For 7 point defects in crystals that contain molybdenum the table gives maximum gap near the Fermi level and substitution energy, each value calculated at the PBE+D3(BJ) level with GPAW.

```
crystal,crystal structure,defect,max. gap near the Fermi level (eV),substitution energy (eV)
WMoSe4,P-6m2,"S-doped, cell of 24 atoms",0.77,-0.49
WMo3Se8,P-6m2,"Ta-doped, cell of 36 atoms",0.58,-0.32
WMoSe3S,P3m1,"V-doped, cell of 24 atoms",0.56,-0.01
MoS2,P6_3/mmc,"Cl-doped, +3.6% biaxial strain in the (0001) plane, cell of 24 atoms",0.27,1.09
W2Mo2Se3S5,P3m1,"Cl-doped, cell of 36 atoms",0.54,1.57
Mo2SeS3,P-3m1,"Sb-doped, cell of 36 atoms",0.24,1.88
WMoS4,P-3m1,"Sb-doped, cell of 48 atoms",0.29,5.58
```

Of all the crystals here, the substitution energy is highest for Sb-doped WMoS4 (5.58 eV) and lowest for S-doped WMoSe4 (-0.49 eV). If you sort by substitution energy, the maximum gaps near the Fermi level tend to drop as you go, so a higher substitution energy mostly goes with a smaller maximum gap near the Fermi level. An exception is Cl-doped W2Mo2Se3S5: its substitution energy is higher than that of Cl-doped MoS2 (1.57 eV against 1.09 eV), yet its maximum gap near the Fermi level is larger (0.54 eV against 0.27 eV).